## Crystals that contain nickel: elastic constant C44, elastic constant C12 and minimum optical phonon frequency

Calculations with PET-OMat-S in UPET gave the elastic constant C44, elastic constant C12 and minimum optical phonon frequency listed here. The table holds 10 crystals that contain nickel.

```
crystal	structure	C44 (GPa)	C12 (GPa)	min. optical phonon at Γ (cm⁻¹)
FeNiPt	I4mm	102.65	236	152
CaZrNi6B	P4mm	52.53	98	106
MnGaNiPt	F-43m	78.40	180	104
Ni3Ru	R-3m	95.11	160	100
Co4NiRh	P3m1	87.10	113	71
SrGaNi2Si	I4mm	28.37	18	71
Cd3CoNi3Ag	P4mm	44.94	68	62
NdNiO3	cubic perovskite	79.72	85	47
Cs2NiBrCl5	I4mm	3.64	6	44
Ga2NiPt4Re	R-3m	7.46	185	29
```

The minimum optical phonon frequency ranges from 29 cm⁻¹ for Ga2NiPt4Re to 152 cm⁻¹ for FeNiPt. As a rule, a higher elastic constant C44 comes with a higher minimum optical phonon frequency. The rule is not strict.

Compare Co4NiRh with CaZrNi6B. Co4NiRh has the higher elastic constant C44: 87.10 GPa against 52.53 GPa. Its minimum optical phonon frequency is lower, though: 71 cm⁻¹ against 106 cm⁻¹. MnGaNiPt and NdNiO3 have nearly the same elastic constant C44: 78.40 GPa and 79.72 GPa. Their minimum optical phonon frequency differs clearly: 104 cm⁻¹ against 47 cm⁻¹.